The table below lists the density, mean nearest-neighbour distance, effective electron mass and effective hole mass of 9 crystals that contain nitrogen, calculated with LDA in SIESTA.

| crystal | structure | density (g/cm³) | mean nearest-neighbour distance (Å) | electron mass (mₑ) | hole mass (mₑ) |
|---|---|---|---|---|---|
| CaZn2N2 | P-3m1 | 5.6 | 2.135 | 0.2 | 0.3 |
| HfIN | R-3m | 9.0 | 2.416 | 1.0 | 0.5 |
| YScAlInN4 | Pmm2 | 5.9 | 2.192 | 0.7 | 0.6 |
| ZnSiN2 | R3m | 4.9 | 1.770 | 0.4 | 0.7 |
| YScIn2N4 | Pmm2 | 7.0 | 2.279 | 0.3 | 0.7 |
| SrCN2 | R-3m | 3.2 | 1.580 | 0.6 | 0.8 |
| LiGe2N3 | Cmc2_1 | 4.9 | 1.864 | 0.3 | 0.8 |
| AlB3N4 | Cm | 3.5 | 1.590 | 0.5 | 1.0 |
| Al2InB3N6 | P3m1 | 4.5 | 1.665 | 1.1 | 1.1 |

The data suggest that density and mean nearest-neighbour distance are linked, in the sense that a larger mean nearest-neighbour distance is mostly found together with a higher density. The largest mean nearest-neighbour distance in the table belongs to HfIN (2.416 Å), whereas the smallest mean nearest-neighbour distance is found for SrCN2 (1.580 Å).